Crystals of space group P312 and their calculated maximum zone-centre phonon frequency without LO shift, formation energy and elastic constant C33

Each of the 10 crystals of space group P312 in the table was calculated with PET-MAD-S 1.6 using UPET 0.3.1, and the columns give their maximum zone-centre phonon frequency without LO shift, formation energy and elastic constant C33.

| crystal | max. phonon at Γ, no LO shift (cm⁻¹) | formation energy (eV/atom) | C33 (GPa) |
|---|---|---|---|
| NaCaLaBr6 | 180.11 | -2.2719 | 34 |
| NaCaLaCl6 | 267.81 | -2.5725 | 33 |
| Al10WMo | 405.42 | -0.2176 | 271 |
| BaGaAgF6 | 529.95 | -2.9712 | 56 |
| BaGaCuF6 | 531.19 | -2.9505 | 69 |
| BaLiGaF6 | 543.20 | -3.4609 | 90 |
| LiZnAlF6 | 571.67 | -3.3140 | 152 |
| Ta6CN2 | 647.19 | -0.9516 | 376 |
| Ta4CN | 683.32 | -0.8747 | 393 |
| V6CN2 | 690.91 | -0.9549 | 392 |

Of the crystals listed, Ta4CN has the highest elastic constant C33, 393 GPa, and NaCaLaCl6 the lowest, 33 GPa. The elastic constant C33 and the maximum zone-centre phonon frequency without LO shift go roughly hand in hand: a higher elastic constant C33 usually comes with a higher maximum zone-centre phonon frequency without LO shift. The trend does not hold for Al10WMo and BaGaCuF6. With 271 GPa, Al10WMo has the higher elastic constant C33 (against 69 GPa for BaGaCuF6), but its maximum zone-centre phonon frequency without LO shift is lower: 405.42 cm⁻¹ against 531.19 cm⁻¹. Taking the 3 crystals that contain carbon as one group and the rest as another, the mean elastic constant C33 comes to 387 GPa and 101 GPa.